# Calculated densities of crystals of three elements

The table lists the densities of 10 crystals of three elements, calculated with PBEsol in SIESTA. The mean atomic mass is fixed by the formula and does not depend on the calculations.

| crystal | structure | density (g/cm³) | mean atomic mass (u) |
|---|---|---|---|
| Ta3NbO8 | C2/m | 9.082 | 63.6 |
| Hf3TiO8 | C222 | 7.448 | 59.3 |
| ZrV3N4 | Cmmm | 6.612 | 37.5 |
| LaTiO3 | P3m1 | 6.040 | 47.0 |
| Cd8TeSe7 | P3m1 | 5.568 | 98.7 |
| TiGeC2 | P3m1 | 4.756 | 36.1 |
| CaCu2Si2 | I4/mmm | 4.673 | 44.7 |
| TiSnS4 | P-4m2 | 4.092 | 49.1 |
| KAlF4 | I-4m2 | 2.621 | 23.7 |
| K2ZnH4 | I4/mmm | 2.494 | 21.1 |

Extremes of density: maximum 9.082 g/cm³ (Ta3NbO8), minimum 2.494 g/cm³ (K2ZnH4). Crystals with a higher mean atomic mass tend to have a higher density. A deviation: TiSnS4 has mean atomic mass 49.1 u and density 4.092 g/cm³, while ZrV3N4 has mean atomic mass 37.5 u and density 6.612 g/cm³. Although the mean atomic mass of TiSnS4 is higher, its density is lower. Density is the mean atomic mass divided by the volume per atom. For TiSnS4 the volume per atom is 19.9 Å³, for ZrV3N4 it is 9.4 Å³. This difference outweighs the heavier atoms of TiSnS4, so TiSnS4 is the less dense crystal. Comparison of Cd8TeSe7 with Hf3TiO8 gives a further exception. For mean atomic mass, Cd8TeSe7 gives 98.7 u and Hf3TiO8 gives 59.3 u, so Cd8TeSe7 has the higher mean atomic mass. For density, Cd8TeSe7 gives 5.568 g/cm³ and Hf3TiO8 gives 7.448 g/cm³, so the density of Cd8TeSe7 is lower. The atoms of Cd8TeSe7 take up more room than those of Hf3TiO8, at 29.4 Å³ against 13.2 Å³ per atom. For this reason Cd8TeSe7 is the less dense of the two, even though its atoms are heavier. Mean density: 7.523 g/cm³ for the 3 crystals that contain oxygen, 4.402 g/cm³ for the rest.